## Computed distance to the site's neighbours and change in volume per atom of point defects in crystals that contain silicon

This table holds the distance to the site's neighbours and change in volume per atom that I calculated for 15 point defects in crystals that contain silicon. The calculations were done with PBEsol in GPAW 26.7.0.

```
crystal     crystal structure                                                              defect  mean distance to neighbours (Å)  change in volume (%)
SiC               zinc blende                                          Bi-doped, cell of 32 atoms                           2.1584                   3.5
CoSi2                fluorite                                          Pd-doped, cell of 24 atoms                           2.4455                   2.6
Ti2TaSi3C6               P3m1                                          Bi-doped, cell of 36 atoms                           2.2746                   2.2
Si4Ge                    R-3m                                                            12.5% Ga                           2.4513                   1.7
Si3Ge2Sn                 P3m1  Bi-doped, +1% biaxial strain in the (0001) plane, cell of 24 atoms                           2.6786                   1.2
HfSiO4               I4_1/amd                                          Ag-doped, cell of 36 atoms                           2.2982                   0.9
Zr2Si                  I4/mcm                                          Ge-doped, cell of 24 atoms                           2.7848                   0.4
Ti2W2SiC3               P-3m1                                                            8.33% Nb                           2.1639                   0.3
Si3Ge2                   Imm2                                          Ga-doped, cell of 30 atoms                           2.4196                   0.2
Si5Ge3                   Pmm2                                          Ga-doped, cell of 32 atoms                           2.4185                   0.1
HfPdSi                   Pnma                                          Zn-doped, cell of 24 atoms                           2.8104                   0.0
SiGe5Sn2                 P3m1                                          As-doped, cell of 32 atoms                           2.5054                  -0.9
Si4GeSn                  P3m1                                          Ga-doped, cell of 36 atoms                           2.3979                  -1.4
NbPdSi                   Pnma                                                              25% Ni                           2.3477                  -2.6
SiGe              zinc blende                                                             12.5% C                           2.0725                  -7.7
```

Of all the crystals, Zn-doped HfPdSi has the largest distance to the site's neighbours, at 2.8104 Å, and SiGe with 12.5% C has the smallest, at 2.0725 Å. Comparing the change in volume per atom with the distance to the site's neighbours, I find no consistent pattern. Among the entries, 3 crystals contain carbon. Their mean distance to the site's neighbours comes to 2.1990 Å, while the remaining crystals give 2.4692 Å.